Calculations with RPBE in GPAW give the Young's modulus, volume per atom and density of the 7 crystals that contain gallium listed here.

| crystal | Young's modulus (GPa) | volume per atom (Å³) | density (g/cm³) |
|---|---|---|---|
| GaP (Pa-3) | 120 | 20.039 | 4.2 |
| GaP (R-3m) | 112 | 21.995 | 3.8 |
| Al2GaAs3 (P3m1) | 97 | 24.288 | 4.0 |
| GaAlAs2 (P-4m2) | 96 | 24.387 | 4.2 |
| GaP (rock salt) | 80 | 17.701 | 4.7 |
| ScGa (CsCl type) | 79 | 19.509 | 4.9 |
| GaAlSb2 (P-4m2) | 70 | 30.909 | 4.6 |

Crystals with a higher density tend to have a lower Young's modulus. One counterexample is GaP (Pa-3), whose density of 4.2 g/cm³ is higher than that of Al2GaAs3 (4.0 g/cm³), although its Young's modulus, 120 GPa, is higher than the 97 GPa of Al2GaAs3. The highest Young's modulus in the table belongs to GaP (Pa-3) (120 GPa), the lowest to GaAlSb2 (70 GPa).